**Maximum shift of a host atom and defect formation energy for a set of point defects in crystals that contain molybdenum**

Below are 14 point defects in crystals that contain molybdenum with their maximum shift of a host atom and defect formation energy. I computed every value in VASP 6.6.1 at the rev-vdW-DF2 level.

| crystal | crystal structure | defect | max. shift of a host atom (Å) | defect formation energy (eV) |
|---|---|---|---|---|
| Mo4TeSe5S2 | P3m1 | S-on-Se antisite (site 2 of 5), cell of 36 atoms | 0.040 | -0.533 |
| WMoTe2S2 | P-6m2 | S-on-Te antisite, cell of 24 atoms | 0.053 | -1.479 |
| Mo2TeSeS2 | P3m1 | Se vacancy (site 2 of 2), cell of 35 atoms | 0.058 | 2.982 |
| WMoSe3S | P3m1 | Se vacancy (site 1 of 3), cell of 23 atoms | 0.062 | 2.879 |
| MoTeSe | Cm | Te vacancy (site 4 of 4), cell of 23 atoms | 0.076 | 2.746 |
| TiMoTe2S2 | P3m1 | Ti-on-Mo antisite, cell of 24 atoms | 0.093 | -0.963 |
| NbMoTe2Se2 | P-6m2 | Nb vacancy, cell of 23 atoms | 0.095 | 4.303 |
| Mo4Te6SeS | Pm | Te vacancy (site 4 of 6), cell of 23 atoms | 0.131 | 2.544 |
| W2Mo2Te7Se | P3m1 | W vacancy (next to 3 Se and 3 Te), cell of 35 atoms | 0.199 | 3.020 |
| WMoTe2SeS | P3m1 | W-on-Te antisite (site 1 of 4), cell of 36 atoms | 0.205 | 4.382 |
| NbW2MoSe8 | Pmm2 | Mo-on-Se antisite (next to 1 Nb and 2 W), cell of 24 atoms | 0.249 | 3.667 |
| WMoTeS3 | P3m1 | Te-on-Mo antisite, cell of 24 atoms | 0.296 | 4.649 |
| Mo4Te3SeS4 | Cm | Te-on-Mo antisite (next to 4 S and 2 Te), cell of 24 atoms | 0.407 | 4.852 |
| WMo3Te6Se2 | Pmm2 | Te interstitial, cell of 25 atoms | 2.838 | 3.444 |

Crystals with a larger maximum shift of a host atom mostly have a higher defect formation energy as well. Against this tendency, the defect formation energy of the Ti-on-Mo antisite in TiMoTe2S2 (-0.963 eV) is lower than that of the Se vacancy in Mo2TeSeS2 (2.982 eV), although the Ti-on-Mo antisite in TiMoTe2S2 has a larger maximum shift of a host atom (0.093 Å against 0.058 Å). I find the largest maximum shift of a host atom for the Te interstitial in WMo3Te6Se2 (2.838 Å) and the smallest maximum shift of a host atom for the S-on-Se antisite in Mo4TeSe5S2 (0.040 Å).